With MACE-MPA-0 in MACE, we calculate the density, formation energy and lattice parameter a of 7 crystals of space group P-62c and list them below.

| crystal | density (g/cm³) | formation energy (eV/atom) | a (Å) |
|---|---|---|---|
| Ti3Co3SiGe2 | 6.7 | -0.67 | 6.1423 |
| BaBe3O4 | 4.3 | -2.83 | 4.6973 |
| TiTaWN3 | 12.0 | -0.90 | 5.0123 |
| SrBe3O4 | 3.6 | -2.89 | 4.6271 |
| TaW2N3 | 16.1 | -0.52 | 4.9410 |
| Be3PbO4 | 5.8 | -2.37 | 4.6394 |
| CaBe3O4 | 2.7 | -2.88 | 4.5781 |

The lattice parameter a ranges from 4.5781 Å for CaBe3O4 to 6.1423 Å for Ti3Co3SiGe2. The lattice parameter a and the density mostly go up together in this table. Ti3Co3SiGe2 and TaW2N3 break the tendency. The lattice parameter a is larger for Ti3Co3SiGe2 (6.1423 Å, against 4.9410 Å), while the density is lower for Ti3Co3SiGe2 (6.7 g/cm³, against 16.1 g/cm³). Splitting the table, we find a mean lattice parameter a of 4.6355 Å among the 4 crystals that contain oxygen and 5.3652 Å among the remaining ones. The series CaBe3O4 4.5781 Å, SrBe3O4 4.6271 Å, BaBe3O4 4.6973 Å changes one element down a group, and the lattice parameter a grows with each step.